This table holds the change in volume per atom and distance to the site's neighbours for 15 antimony-doped crystals. None of it is measured: the numbers were computed with PET-OMAD-S, using UPET.

```
crystal    crystal structure                      defect  change in volume (%)  mean distance to neighbours (Å)
ZnSiAs2                I-42d  Sb-doped, cell of 32 atoms                   2.2                           2.6096
Co2NiS4               spinel  Sb-doped, cell of 28 atoms                   5.8                           2.4535
NbC              zinc blende  Sb-doped, cell of 32 atoms                   1.0                           2.1146
Na2Ge3P3                C2/m  Sb-doped, cell of 48 atoms                   1.4                           2.6459
Pb2TeSe                   Pm  Sb-doped, cell of 24 atoms                  −0.8                           2.9848
AlMoGe                P3_212  Sb-doped, cell of 27 atoms                   1.6                           2.7695
AlAs             zinc blende  Sb-doped, cell of 54 atoms                   0.9                           2.5946
In5As4P                  R3m  Sb-doped, cell of 30 atoms                   1.4                           2.7680
Pb2SeS                  R-3m  Sb-doped, cell of 28 atoms                  −0.8                           2.8480
Mo5Si3                I4/mcm  Sb-doped, cell of 48 atoms                   1.4                           2.6533
Cd3Se2S                P-3m1  Sb-doped, cell of 24 atoms                   2.9                           2.8639
GeSn2C                 P-4m2  Sb-doped, cell of 32 atoms                   0.4                           2.4289
LiAlGe          half-Heusler  Sb-doped, cell of 48 atoms                   1.3                           2.7371
Ta4Nb4CN3               P3m1  Sb-doped, cell of 48 atoms                   1.1                           2.6804
PdPt3Si4                  Pm  Sb-doped, cell of 32 atoms                   2.3                           2.7447
```

No crystal in the table has a distance to the site's neighbours above that of Sb-doped Pb2TeSe (2.9848 Å) or below that of Sb-doped NbC (2.1146 Å). Do not look for a trend between the distance to the site's neighbours and the change in volume per atom here, because the table does not show one. For Sb-doped Pb2SeS the distance to the site's neighbours is 2.8480 Å and the change in volume per atom is −0.8 %. For Sb-doped Cd3Se2S the distance to the site's neighbours is almost the same, 2.8639 Å, but the change in volume per atom is 2.9 %. If we take only the 3 crystals that contain carbon, the distance to the site's neighbours averages 2.4080 Å. Over the remaining crystals it averages 2.7227 Å.